For 10 crystals of space group P2/m I calculated the formation energies with PBEsol, running the calculations in GPAW. The results are in the table that follows. The mean atomic mass is not a result of the calculations. It follows from the formula.

| crystal | formation energy (eV/atom) | mean atomic mass (u) |
|---|---|---|
| HfTi2VO8 | -2.9582 | 37.8 |
| BaSrCa2F8 | -3.8805 | 38.1 |
| Y4Sc3InN8 | -1.6481 | 44.8 |
| HfTi2VS8 | -1.1836 | 48.5 |
| CsRbSnPbCl6 | -1.5146 | 75.7 |
| Al2CoPt | -0.7493 | 77.0 |
| HfTi2VSe8 | -0.9383 | 79.7 |
| TiMo5 | -0.0947 | 87.9 |
| In2Au3Pd2Si3 | -0.1825 | 111.8 |
| TaMo3 | -0.0961 | 117.2 |

The highest formation energy in the table belongs to TiMo5, at -0.0947 eV/atom, and the lowest to BaSrCa2F8, at -3.8805 eV/atom. A higher formation energy usually goes with a higher mean atomic mass here. Compare HfTi2VO8 with BaSrCa2F8. Although HfTi2VO8 has the higher formation energy, -2.9582 eV/atom against -3.8805 eV/atom, its mean atomic mass of 37.8 u is lower than that of BaSrCa2F8, 38.1 u. The series HfTi2VO8 -2.9582 eV/atom, HfTi2VS8 -1.1836 eV/atom, HfTi2VSe8 -0.9383 eV/atom differs in a single element, taken from successive rows of one group, and the formation energy grows from each member to the next.